## Formation energy, volume per atom, density and band gap computed for crystals of space group I-42m

Calculations with LDA in GPAW give the formation energy, volume per atom, density and band gap of the 13 crystals of space group I-42m shown in the table.

| crystal | formation energy (eV/atom) | volume per atom (Å³) | density (g/cm³) | band gap (eV) |
|---|---|---|---|---|
| ZnCu2GeTe4 | -0.15 | 25.606 | 6.3 | 0.000 |
| ZnCu2SiTe4 | -0.15 | 25.070 | 6.1 | 0.190 |
| Au2HgSiSe4 | -0.11 | 24.397 | 8.0 | 0.000 |
| CdCu2SnSe4 | -0.33 | 23.218 | 6.0 | 0.000 |
| CdAu2SnS4 | -0.28 | 22.965 | 6.8 | 0.000 |
| Mg2AlCuSe4 | -0.91 | 22.906 | 4.1 | 1.459 |
| ZnCu2GeSe4 | -0.34 | 20.747 | 5.8 | 0.000 |
| ZnCu2SiSe4 | -0.38 | 20.143 | 5.5 | 0.420 |
| ZnCu2SiS4 | -0.68 | 17.078 | 4.2 | 1.322 |
| KScNb2O6 | -2.95 | 11.530 | 5.3 | 0.000 |
| LaYGa2O6 | -3.01 | 11.135 | 6.9 | 3.648 |
| SrCaTi2O6 | -3.52 | 11.125 | 4.8 | 2.268 |
| LuScAl2O6 | -3.53 | 9.319 | 6.6 | 2.973 |

In the series ZnCu2SiS4 1.322 eV, ZnCu2SiSe4 0.420 eV, ZnCu2SiTe4 0.190 eV, one element moves down a group of the periodic table, and the band gap falls at each step. In general, the larger the band gap, the lower the formation energy, although the trend is not strict. An exception: ZnCu2SiTe4 has a larger band gap than ZnCu2GeSe4 (0.190 eV and 0.000 eV), but the formation energy of ZnCu2SiTe4, -0.15 eV/atom, is higher than that of ZnCu2GeSe4, -0.34 eV/atom. The tendency fails for ZnCu2SiSe4 and KScNb2O6 too. Although the band gap of ZnCu2SiSe4, 0.420 eV, is larger than that of KScNb2O6, 0.000 eV, the formation energy of ZnCu2SiSe4, -0.38 eV/atom, is higher than that of KScNb2O6, -2.95 eV/atom. Averaged over the 4 crystals that contain oxygen, the band gap is 2.222 eV, compared with 0.377 eV for the remaining crystals.

Calculations of this type do not establish that all of these crystals can be made, and some have never been more than a model.